# Computed elastic constant C33, elastic constant C11 and transverse speed of sound of crystals that contain lutetium

Here we gather the calculated elastic constant C33, elastic constant C11 and transverse speed of sound of 8 crystals that contain lutetium. Every value was obtained with MACE-MPA-0 using MACE.

```
crystal	C33 (GPa)	C11 (GPa)	transverse speed of sound (km/s)
Lu3GaO6 (R3)	207.8	280.9	2.75
LuGaIn2O6 (P-6m2)	223.3	237.4	2.79
La2LuAlO6 (R3)	169.8	232.9	2.73
LuScAs2O8 (I-4m2)	347.7	232.1	3.44
LuYAl2O6 (P4/mmm)	368.5	365.7	4.46
LuGa2InO6 (P-3m1)	245.2	246.3	3.19
LuAl5 (P6/mmm)	132.7	119.3	2.32
LuInCu2O4 (P-3m1)	271.1	166.4	2.28
```

The two ends of the table in transverse speed of sound are LuYAl2O6, with 4.46 km/s, and LuInCu2O4, with 2.28 km/s, the former having the highest transverse speed of sound and the latter the lowest transverse speed of sound. The table suggests that the transverse speed of sound follows the elastic constant C11 in the same direction, so that a higher elastic constant C11 generally goes along with a higher transverse speed of sound. Lu3GaO6 and LuScAs2O8 run against this tendency. Lu3GaO6 has the higher elastic constant C11 (280.9 GPa against 232.1 GPa), while its transverse speed of sound of 2.75 km/s is lower than the 3.44 km/s of LuScAs2O8.